### Calculated minimum direct gaps of crystals that contain carbon

The minimum direct gaps reported here for 16 crystals that contain carbon are calculated values. They were obtained with GPAW, using PBE0@PBE. All structures had already been relaxed with r2SCAN. The calculations here used those structures. A note on the mass column. No calculation is needed for it. It comes from the chemical formula alone.

| crystal | structure | minimum direct gap (eV) | mean atomic mass (u) |
|---|---|---|---|
| SnC | P3m1 | 2.17 | 65 |
| ZnCO3 | R-3c | 7.74 | 25 |
| HfSiC2 | R3m | 2.79 | 58 |
| SrAs2C | R-3m | 1.92 | 62 |
| SrC2 | I4/mmm | 4.51 | 37 |
| CaCN2 | R-3m | 6.37 | 20 |
| CaCd2C3N6 | C2/m | 4.78 | 32 |
| SrCN2 | R-3m | 6.11 | 32 |
| SnH5CI3N2 | Amm2 | 2.01 | 45 |
| MgAl2C2 | P-3m1 | 4.55 | 20 |
| CaC2 | I4/mmm | 4.51 | 21 |
| Ca4CBr4 | I4/mmm | 1.67 | 55 |
| ZrSiC2 | R3m | 2.47 | 36 |
| Ca4CCl4 | I4/mmm | 2.37 | 35 |
| NaCNO | R3m | 6.90 | 16 |
| Li2CN2 | I4/mmm | 5.60 | 11 |

Start with the extremes. ZnCO3 has the largest minimum direct gap in the table, at 7.74 eV. Ca4CBr4 has the smallest, at 1.67 eV. Now compare mean atomic mass and minimum direct gap. Crystals with a higher mean atomic mass mostly have a smaller minimum direct gap. This is a tendency, not a strict rule. Not every pair follows the trend. For ZnCO3 the mean atomic mass is 25 u and the minimum direct gap is 7.74 eV. For Li2CN2 they are 11 u and 5.60 eV. So ZnCO3 has the higher mean atomic mass, but its minimum direct gap is larger.